### Notes on mean nearest-neighbour distance, net spin moment per atom and density in crystals of four elements

For each of 9 crystals of four elements, the mean nearest-neighbour distance, net spin moment per atom and density were calculated with r2SCAN, using VASP, and are entered in the table.

```
crystal              mean nearest-neighbour distance (Å)  net moment per atom (μB)  density (g/cm³)
CaFeSi2O6 (C2/c)                                    1.73                      0.40             3.67
CoCu2SnS4 (Fmm2)                                    2.30                      0.00             4.65
La2AlFeO6 (C2/m)                                    2.01                      0.50             6.58
BaSrRu2O6 (Imm2)                                    2.12                      0.40             6.89
LaTiAl2O6 (P4/mmm)                                  1.97                      0.10             5.56
Mn4Fe8Co3Ni (I4mm)                                  2.46                      2.60             7.76
AlGaFe2Co4 (P4/nmm)                                 2.45                      1.27             8.13
MnH4Cl2O2 (C2/m)                                    1.38                      0.56             2.32
BaTiFe2O6 (R3)                                      2.01                      0.00             5.54
```

On the whole, crystals with a higher density also have a larger mean nearest-neighbour distance, though not without exception. Against the trend, La2AlFeO6 has a mean nearest-neighbour distance of 2.01 Å, smaller than the 2.30 Å of CoCu2SnS4, even though its density of 6.58 g/cm³ is higher than the 4.65 g/cm³ of CoCu2SnS4. Of all entries, Mn4Fe8Co3Ni shows the largest mean nearest-neighbour distance (2.46 Å) and MnH4Cl2O2 the smallest (1.38 Å).